The maximum shift of a host atom and outward shift of the neighbours of point defects in crystals that contain niobium compared

Consider the 12 point defects in crystals that contain niobium in the table below, whose maximum shift of a host atom and outward shift of the neighbours have been obtained from PET-OMat-S calculations run in UPET 0.3.1.

| crystal | crystal structure | defect | max. shift of a host atom (Å) | mean outward shift of neighbours (Å) |
|---|---|---|---|---|
| Ta3Nb | Fm-3m | Ta-on-Nb antisite, cell of 32 atoms | 0.02 | 0.01 |
| TiNbMoSi6 | P2 | Nb-on-Ti antisite, cell of 36 atoms | 0.03 | 0.02 |
| TaNbAl6 | C2/m | Nb-on-Al antisite (next to 8 Al, 1 Nb and 3 Ta), cell of 24 atoms | 0.06 | 0.00 |
| TaNb3C3 | R3m | Ta vacancy, +1.5% biaxial strain in the (0001) plane, cell of 27 atoms | 0.08 | 0.02 |
| Nb3ReSe8 | – | Se vacancy (site 3 of 4), sheet, cell of 35 atoms | 0.09 | 0.03 |
| ZrNbCN | R3m | Nb vacancy, cell of 27 atoms | 0.12 | 0.08 |
| Nb6SnPb | Pm-3 | Pb-on-Nb antisite, cell of 32 atoms | 0.14 | 0.07 |
| NbFeO4 | Cmmm | Fe-on-Nb antisite, cell of 36 atoms | 0.15 | 0.03 |
| NbVO5 | Cm | V-on-Nb antisite, cell of 28 atoms | 0.18 | −0.10 |
| NbReSi | P-62m | Re-on-Si antisite (6-fold site), cell of 27 atoms | 0.23 | 0.16 |
| NbFeSb | half-Heusler | Sb-on-Fe antisite, cell of 24 atoms | 0.29 | 0.22 |
| NbTl3Se2S2 | Fmm2 | S-on-Tl antisite (6-fold site), cell of 32 atoms | 1.17 | 0.26 |

There is a general tendency for the maximum shift of a host atom to be larger in crystals whose outward shift of the neighbours is larger, even if not every pair follows it. The Se vacancy in Nb3ReSe8 and the V-on-Nb antisite in NbVO5 go against this tendency. The Se vacancy in Nb3ReSe8 has the larger outward shift of the neighbours (0.03 Å against −0.10 Å), yet its maximum shift of a host atom is smaller: 0.09 Å against 0.18 Å. Of all the crystals in the table, the S-on-Tl antisite in NbTl3Se2S2 has the largest outward shift of the neighbours, 0.26 Å, and the V-on-Nb antisite in NbVO5 the smallest, −0.10 Å.